Table of mean nearest-neighbour distance, density and effective electron mass for crystals that contain potassium

The table below gives the mean nearest-neighbour distance, density and effective electron mass of 8 crystals that contain potassium, calculated with SCAN in VASP.

```
crystal          mean nearest-neighbour distance (Å)  density (g/cm³)  electron mass (mₑ)
KLaZr2O6 (Pmm2)                                2.186              5.4               0.712
K2TeO3 (P-3)                                   2.160              3.5               1.138
CsKH2F4 (I422)                                 1.589              3.3               0.531
KPTeH2O3 (Cm)                                  1.555              3.2               0.661
KNa3O2 (Pn-3m)                                 2.513              2.4               0.367
KZr2AlO6 (Amm2)                                1.958              3.2               0.610
KCdCO3F (P-6m2)                                1.758              3.9               0.432
KScF4 (I-4m2)                                  2.046              2.8               2.712
```

The highest density belongs to KLaZr2O6 (5.4 g/cm³), and the lowest density to KNa3O2 (2.4 g/cm³). As far as this table shows, the density gives no clear indication of the effective electron mass.